For 14 crystals that contain germanium I calculated the bulk modulus and volume per atom with PET-MAD-S 1.6, using UPET. The results are in the table.

| crystal | bulk modulus (GPa) | volume per atom (Å³) |
|---|---|---|
| GeSnTeSe (P4/mmm) | 46.54 | 27.3 |
| Sr3CdSiGe4 (Cm) | 46.60 | 25.0 |
| GeSnPb3C3 (Pm) | 69.02 | 21.3 |
| Si5Ge4PbC2 (Cm) | 91.78 | 18.7 |
| ZrHfGe2S8 (P422) | 102.92 | 19.3 |
| GeSn5C4 (Imm2) | 106.25 | 17.9 |
| Ti8Si5Ge3 (P2/m) | 123.80 | 15.0 |
| ZrTi2NbSi6Ge2 (C222) | 126.47 | 15.2 |
| Ge3N4 (P31c) | 179.84 | 12.4 |
| TaW3Si6Ge2 (Cm) | 180.24 | 14.0 |
| WSiGe (Cmcm) | 190.01 | 14.2 |
| W2MoSi5Ge (C2) | 193.46 | 13.5 |
| GeSnO4 (I4_1/a) | 199.85 | 10.4 |
| Zr3GeO8 (Pmmm) | 213.81 | 12.0 |

Of all entries, Zr3GeO8 comes out with the highest bulk modulus (213.81 GPa). The lowest bulk modulus is that of GeSnTeSe, at 46.54 GPa. On the whole, the bulk modulus is lower where the volume per atom is larger. One pair that does not fit is WSiGe (volume per atom 14.2 Å³, bulk modulus 190.01 GPa) and Ge3N4 (volume per atom 12.4 Å³, bulk modulus 179.84 GPa). The volume per atom of WSiGe is larger, and still its bulk modulus is higher. I split the table: the 3 crystals that contain tungsten average 187.90 GPa in bulk modulus, the remaining ones 118.81 GPa.